### Computed formation energy, elastic constant C33, elastic constant C11 and elastic constant C13 of crystals that contain arsenic

The table lists 12 crystals that contain arsenic together with their formation energy, elastic constant C33, elastic constant C11 and elastic constant C13, calculated with PBE+D3(BJ) in CP2K.

\begin{tabular}{lrrrrr}
\hline
crystal & structure & formation energy (eV/atom) & C33 (GPa) & C11 (GPa) & C13 (GPa) \\
\hline
AlInSbAs & P3m1 & -0.16 & 111.82 & 93 & 27 \\
Al5Sb3As2 & I-4m2 & -0.20 & 90.15 & 113 & 45 \\
Al3As2P & I-4m2 & -0.49 & 116.05 & 145 & 57 \\
Al2SbAs & P-4m2 & -0.24 & 92.16 & 114 & 46 \\
GaInSbAs & R3m & -0.06 & 95.33 & 78 & 29 \\
Al2GaSb2As & P3m1 & -0.15 & 116.52 & 99 & 29 \\
Ga2In2Bi3As & R3m & 0.04 & 77.91 & 63 & 24 \\
LiAsO2 & R-3m & -1.26 & 157.14 & 217 & 48 \\
AlIn2As3 & I-4m2 & -0.25 & 84.01 & 107 & 46 \\
Al3As2P & P3m1 & -0.47 & 153.56 & 144 & 39 \\
AgAsS2 & R-3m & -0.18 & 103.21 & 139 & 65 \\
Al4As3P & P-4m2 & -0.48 & 114.33 & 142 & 56 \\
\hline
\end{tabular}

The elastic constant C11 and the formation energy tend to move in opposite directions across the table. An exception is AgAsS2 compared with AlIn2As3. Although AgAsS2 has the higher elastic constant C11, 139 GPa against 107 GPa, its formation energy of -0.18 eV/atom is higher than the -0.25 eV/atom of AlIn2As3. The 3 crystals that contain gallium have a mean formation energy of -0.06 eV/atom. For the remaining crystals the mean is -0.41 eV/atom. The highest formation energy in the table belongs to Ga2In2Bi3As, with 0.04 eV/atom, and the lowest to LiAsO2, with -1.26 eV/atom.